Work function and density of states near the Fermi level across a set of films that contain barium

The table lists work function and density of states near the Fermi level for 8 films that contain barium, all calculated with r2SCAN in GPAW. All structures come from an earlier relaxation with PBEsol, a different method.

| crystal | crystal structure | film | work function (eV) | DOS within 0.2 eV of the Fermi level (states/eV per atom) |
|---|---|---|---|---|
| CsRb3Ba2(010) | – | 13 Å, Ba at the surface | 2.30 | 1.5 |
| BaHg(110) | CsCl type | 11.6 Å | 2.55 | 0.8 |
| Ba3Al2Si2(010) | Immm | 10.0 Å | 2.76 | 0.6 |
| Ba2Ca3Si5(100) | – | 11 Å, Ba at the surface | 2.89 | 0.7 |
| BaSi2(11-20) | P-3m1 | 10.1 Å | 3.08 | 0.3 |
| BaMgCdGe2(100) | – | 9 Å, Cd at the surface | 3.30 | 0.4 |
| BaGa4Sn(11-20) | P3m1 | 4.8 Å | 3.64 | 0.3 |
| BaNi2As2(101) | I4/mmm | 11.6 Å | 4.21 | 0.6 |

In most cases, the density of states near the Fermi level is lower where the work function is larger. Compare BaNi2As2(101) with BaSi2(11-20): BaNi2As2(101) has the larger work function, 4.21 eV against 3.08 eV, and still its density of states near the Fermi level (0.6 states/eV per atom) is higher than that of BaSi2(11-20) (0.3 states/eV per atom).